# Computed refractive index at 589 nm with excitons and exciton binding energy for a set of crystals that contain oxygen

For 11 crystals that contain oxygen, the refractive index at 589 nm with excitons and exciton binding energy were calculated with G0W0+BSE in VASP 6.6.1 and are given in the table. Structures had been relaxed with PBEsol before these calculations.

| crystal | refractive index at 589 nm, with excitons | binding energy of the lowest direct exciton (eV) |
|---|---|---|
| Na2ScH4ClO4 (P4/nmm) | 1.6 | 1.6 |
| Na2InH4ClO4 (P4/nmm) | 1.6 | 1.4 |
| Na2GaH4ClO4 (P4/nmm) | 1.6 | 1.3 |
| Na2AlH4ClO4 (P4/nmm) | 1.6 | 1.2 |
| Na2BH4ClO4 (P4/nmm) | 1.6 | 1.2 |
| Y2O3 (P-3m1) | 2.1 | 0.7 |
| Zr2HfTiO8 (C222) | 2.2 | 0.6 |
| Li3Al2GaO6 (C2/m) | 1.8 | 0.6 |
| MgO (rock salt) | 1.7 | 0.6 |
| Ba2HfTiO6 (Fm-3m) | 2.3 | 0.6 |
| Ba2ZrTiO6 (Fm-3m) | 2.3 | 0.5 |

The largest exciton binding energy in the table belongs to Na2ScH4ClO4 (1.6 eV), the smallest to Ba2ZrTiO6 (0.5 eV). On the whole, as refractive index at 589 nm with excitons rises, exciton binding energy falls, with some departures.

Compare Y2O3 with MgO: refractive index at 589 nm with excitons 2.1 against 1.7, exciton binding energy 0.7 eV against 0.6 eV. The refractive index at 589 nm with excitons of Y2O3 is higher, yet its exciton binding energy is larger. The mean exciton binding energy is 1.3 eV among the 5 crystals that contain chlorine and 0.6 eV among the rest.